### Crystals of the Cu3Au type and their calculated elastic constant C12, mean nearest-neighbour distance and elastic constant C11

This table reports calculated elastic constant C12, mean nearest-neighbour distance and elastic constant C11 for 8 crystals of the Cu3Au type. The calculations used PBE in VASP.

| crystal | C12 (GPa) | mean nearest-neighbour distance (Å) | C11 (GPa) |
|---|---|---|---|
| Mg3In | 27.59 | 3.182 | 63.7 |
| FeNi3 | 155.40 | 2.505 | 275.2 |
| TaCd3 | 79.40 | 3.040 | 143.2 |
| HfAg3 | 95.45 | 2.997 | 117.4 |
| Pd3Rh | 161.02 | 2.766 | 243.1 |
| GaFe3 | 158.02 | 2.585 | 196.9 |
| Ni3Si | 162.35 | 2.479 | 314.8 |
| AuSn3 | 58.82 | 3.284 | 60.6 |

AuSn3 has the largest mean nearest-neighbour distance in the table (3.284 Å), and Ni3Si the smallest mean nearest-neighbour distance (2.479 Å). For the majority of entries, a larger mean nearest-neighbour distance is accompanied by a lower elastic constant C11. Comparing TaCd3 with HfAg3 gives a counterexample. The mean nearest-neighbour distance of TaCd3 (3.040 Å) exceeds that of HfAg3 (2.997 Å), while the elastic constant C11 of TaCd3 (143.2 GPa) is higher than that of HfAg3 (117.4 GPa).